Below are 18 crystals of two elements. For each, the formation energy and volume per atom were calculated with r2SCAN, using GPAW 26.7.0.

| crystal | structure | formation energy (eV/atom) | volume per atom (Å³) |
|---|---|---|---|
| YP6 | Pm-3m | 0.9584 | 25.6 |
| Ge3C | P3m1 | 0.5705 | 17.2 |
| MoP2 | P6/mmm | 0.5644 | 13.9 |
| Cu5W | R-3c | 0.3682 | 12.4 |
| Si7C | P3m1 | 0.2436 | 17.7 |
| Ge11C | P3m1 | 0.2353 | 21.1 |
| Ge3As4 | P6_3/m | 0.2141 | 26.9 |
| ReW3 | Immm | 0.0318 | 15.7 |
| HfTi3 | P6_3/mmc | 0.0179 | 18.6 |
| AlH3 | Fd-3m | -0.0542 | 11.4 |
| CoAs | NiAs type | -0.1791 | 13.5 |
| MoAs | I4_1md | -0.2545 | 16.2 |
| InS | CsCl type | -0.2551 | 20.4 |
| Nb3Si | Pm-3n | -0.4103 | 16.6 |
| Mg3As2 | Pn-3m | -0.6188 | 23.4 |
| IrSi | Pnma | -0.7184 | 14.2 |
| NaS | P-62m | -1.0236 | 22.3 |
| CrBr2 | rutile | -1.1289 | 28.2 |

At the top of the range lies CrBr2, with a volume per atom of 28.2 Å³. At the bottom lies AlH3, with 11.4 Å³. No clear connection between the formation energy and the volume per atom can be seen here.